Crystals of space group P6_3/mmc with their calculated mean nearest-neighbour distance and band gap

This table gives calculated mean nearest-neighbour distance and band gap for 9 crystals of space group P6_3/mmc. The method is PBE+D4, and the calculations were done in CP2K. The mean atomic mass is not a calculated result. It follows from the chemical formula.

| crystal | mean atomic mass (u) | mean nearest-neighbour distance (Å) | band gap (eV) |
|---|---|---|---|
| Rb3As | 83 | 3.5709 | 0.000 |
| Ba3BiP | 130 | 3.2295 | 0.000 |
| Ba3BiN | 127 | 2.9452 | 0.564 |
| CdAg2 | 109 | 2.8472 | 0.000 |
| InSe | 97 | 2.6688 | 0.340 |
| CuAu2 | 152 | 2.6229 | 0.000 |
| NaS | 28 | 2.5293 | 1.183 |
| GaAgO2 | 52 | 2.0350 | 0.603 |
| LiGaO2 | 27 | 1.8257 | 2.688 |

As a rule here, the band gap is smaller in crystals whose mean atomic mass is higher. Ba3BiN and Rb3As go against this. Although Ba3BiN has the higher mean atomic mass of the two (127 u and 83 u), its band gap of 0.564 eV is larger than the 0.000 eV of Rb3As.